# Crystals of space group I-42d: calculated band gap, lattice parameter a and density

Here are the band gap, lattice parameter a and density I calculated for 8 crystals of space group I-42d, using PW91 as implemented in SIESTA 5.4.2.

\begin{tabular}{lrrr}
\hline
crystal & band gap (eV) & a (Å) & density (g/cm³) \\
\hline
MgSiN2 & 3.5 & 4.663 & 3.06 \\
AlAgS2 & 2.0 & 5.786 & 3.77 \\
AlCuS2 & 1.9 & 5.363 & 3.37 \\
MgSiP2 & 1.4 & 5.784 & 2.20 \\
MgSiAs2 & 1.3 & 5.997 & 3.43 \\
AlAgTe2 & 1.1 & 6.446 & 5.09 \\
AlCuTe2 & 1.1 & 6.132 & 5.02 \\
GaAgTe2 & 0.2 & 6.446 & 5.59 \\
\hline
\end{tabular}

The lattice parameter a tends to move opposite to the band gap, in the sense that crystals whose band gap is larger mostly have a smaller lattice parameter a. AlAgS2 and AlCuS2 go against the trend. With a band gap of 2.0 eV, AlAgS2 lies above AlCuS2 at 1.9 eV, while its lattice parameter a is larger, at 5.786 Å against 5.363 Å. With each step down the group for the one element that changes, the lattice parameter a increases, as the series MgSiN2 4.663 Å, MgSiP2 5.784 Å, MgSiAs2 5.997 Å shows.